For this numerical experiment the formation energy, maximum zone-centre phonon frequency without LO shift and minimum optical phonon frequency of 16 crystals that contain zirconium were calculated with SevenNet-l3i5, using SevenNet 0.13.0, and the results are collected in the following table. The mean atomic mass in the table is not a result of the calculations but follows directly from the chemical formula.

| crystal | structure | mean atomic mass (u) | formation energy (eV/atom) | max. phonon at Γ, no LO shift (cm⁻¹) | min. optical phonon at Γ (cm⁻¹) |
|---|---|---|---|---|---|
| BaZrPb2Se7 | Imma | 108.70 | −0.76 | 186.71 | −77.11 |
| ZrCrSb2 | P-3m1 | 96.69 | −0.31 | 197.43 | 111.07 |
| ZrSeS | P2_13 | 67.42 | −1.16 | 225.85 | −116.92 |
| Zr10AlCd6Sn | P-31m | 96.24 | −0.14 | 241.72 | 13.60 |
| Zr10AlSi6Sn | P-31m | 68.14 | −0.68 | 319.53 | 85.92 |
| ZrSnS4 | Pc | 56.36 | −0.79 | 336.14 | 49.35 |
| BaZrAl2S6 | I-42m | 47.49 | −1.17 | 355.84 | −219.07 |
| Zr4Ni3P8 | P-4m2 | 52.58 | −0.98 | 361.29 | −80.70 |
| Zr2TiN2O | I4/mmm | 45.72 | −1.89 | 565.20 | 109.03 |
| Zr2NbO6 | Immm | 41.26 | −2.91 | 576.10 | 55.69 |
| Y2ZrPbO6 | I-42m | 57.22 | −2.67 | 697.33 | −256.14 |
| ZrSi3N4 | R-3m | 28.94 | −0.42 | 700.11 | −228.84 |
| Ba2ZrNbO6 | Fm-3m | 55.48 | −2.98 | 708.43 | 90.04 |
| Zr2HfPb3O9 | Cmmm | 75.10 | −2.44 | 756.51 | −124.14 |
| ZrHfAl4C5 | R3m | 39.79 | −0.44 | 757.61 | 94.09 |
| NaScZr2O6 | Pmm2 | 34.64 | −2.94 | 760.33 | −84.75 |

Within the table, ZrCrSb2 has the highest minimum optical phonon frequency, at 111.07 cm⁻¹, while Y2ZrPbO6 has the lowest, at −256.14 cm⁻¹. Comparing the minimum optical phonon frequency with the formation energy, we find no consistent pattern in these data. In the table of phonon frequencies that follows, a negative entry stands for an imaginary frequency. Where such a value occurs, the structure is not stable in the form in which it was computed.